Here we compare 8 films that contain silicon. For each one the table gives the electron affinity, ionisation energy and minimum direct gap. The values come from PBEsol+D3 calculations in SIESTA. We take the structures as relaxed with PBEsol.

| crystal | crystal structure | film | electron affinity (eV) | ionisation energy (eV) | minimum direct gap (eV) |
|---|---|---|---|---|---|
| Be3Si3SbP5(11-20) | – | 11 Å, Sb at the surface | 4.641 | 4.9 | 0.801 |
| Be3Si3AsP5(11-20) | – | 11 Å, As at the surface | 4.958 | 5.1 | 0.909 |
| SiC(110) | zinc blende | 9.3 Å, H-capped | 3.194 | 5.1 | 1.922 |
| Si3N4(0001) | P6_3/m | 5.8 Å | 3.891 | 6.1 | 2.236 |
| MgSiN2(100) | Pna2_1 | 13.2 Å | 2.369 | 4.7 | 2.414 |
| SiGeO4(001) | P2_1/c | 7.0 Å | 4.235 | 7.1 | 2.835 |
| Si2GeN4(001) | P2_1/m | 13.6 Å | 4.059 | 7.2 | 3.096 |
| SiO2(0001) | P3_221 | 7.3 Å | 4.866 | 8.6 | 3.728 |

At the top of the minimum direct gap scale stands SiO2(0001), with 3.728 eV. At the bottom stands Be3Si3SbP5(11-20), with 0.801 eV. Crystals with a higher ionisation energy mostly have a larger minimum direct gap as well. An exception is Be3Si3AsP5(11-20) against MgSiN2(100): Be3Si3AsP5(11-20) has the higher ionisation energy of the two (5.1 eV against 4.7 eV), yet its minimum direct gap of 0.909 eV is smaller than that of MgSiN2(100) (2.414 eV).